Computed minimum optical phonon frequency, maximum zone-centre phonon frequency without LO shift and volume per atom for crystals that contain arsenic

For 11 crystals that contain arsenic, the table gives the minimum optical phonon frequency, maximum zone-centre phonon frequency without LO shift and volume per atom as obtained from GFN1-xTB calculations carried out with tblite 0.8.0. The column with the mean atomic mass is taken from the formula of each crystal rather than computed.

```
crystal	structure	min. optical phonon at Γ (cm⁻¹)	max. phonon at Γ, no LO shift (cm⁻¹)	mean atomic mass (u)	volume per atom (Å³)
Al5As2P3	C2	103.2	406.20	37.77	21.433
AlGa2As2P	C2	64.6	381.85	57.87	22.707
Ga3AlAs4	Cm	45.1	323.37	66.98	23.407
In4AsP3	P3m1	28.9	346.38	78.39	26.956
In5As4P	Cm	21.9	329.69	90.48	27.754
In6As5P	Cm	10.5	326.41	91.21	27.822
AlIn2BAs4	P3m1	-36.2	600.95	70.89	21.798
In5B2As3P4	R3m	-46.1	583.72	67.46	22.867
Ga2InBAs4	Pm	-71.5	565.71	70.60	21.173
GaB3As2N2	Cm	-101.3	1024.91	35.00	12.966
AlB6As7	Fmm2	-226.4	847.58	44.02	17.834
```

There is a general tendency in the table for the maximum zone-centre phonon frequency without LO shift to be lower when the volume per atom is larger. In5As4P and Ga3AlAs4 show that the rule can fail. The volume per atom is larger for In5As4P (27.754 Å³) than for Ga3AlAs4 (23.407 Å³), whereas the maximum zone-centre phonon frequency without LO shift is higher for In5As4P (329.69 cm⁻¹) than for Ga3AlAs4 (323.37 cm⁻¹).

A further exception is found for AlIn2BAs4 and Ga2InBAs4. The volume per atom of AlIn2BAs4 is larger (21.798 Å³ against 21.173 Å³), yet its maximum zone-centre phonon frequency without LO shift is higher (600.95 cm⁻¹ against 565.71 cm⁻¹). Of the crystals listed, In6As5P has the largest volume per atom, 27.822 Å³, and GaB3As2N2 the smallest, 12.966 Å³. When reading the phonon table, keep in mind that a negative value is the usual way of writing an imaginary frequency. Even a single one is enough to conclude that the structure is not stable in this form.